The table lists the calculated volume per atom and band gap of 15 crystals that contain oxygen, obtained with HSE06 in the unnamed plane-wave code.

```
crystal	volume per atom (Å³)	band gap (eV)
HfTiO4 (P2_12_12_1)	11.821	4.24
RbK2Nb3O9 (P3m1)	13.198	4.02
VSnO4 (Cmmm)	10.812	2.74
Rb2O (antifluorite)	25.901	2.64
Mg2ZnNiO4 (Pm)	11.813	2.23
WO3 (P4/ncc)	13.708	2.05
WO3 (P6/mmm)	14.767	1.78
InAuO2 (P6_3/mmc)	14.745	1.09
Ca3SiO (Pm-3m)	20.797	0.47
VSiO2 (R-3m)	9.403	0.00
Sr3GaO (Pm-3m)	27.151	0.00
CuAuO2 (R-3m)	14.098	0.00
LaO2 (I4/mmm)	13.498	0.00
NiCuO2 (P-4m2)	10.247	0.00
BaNaTa2O6 (P4/mmm)	12.956	0.00
```

The data show no clear connection between the band gap and the volume per atom.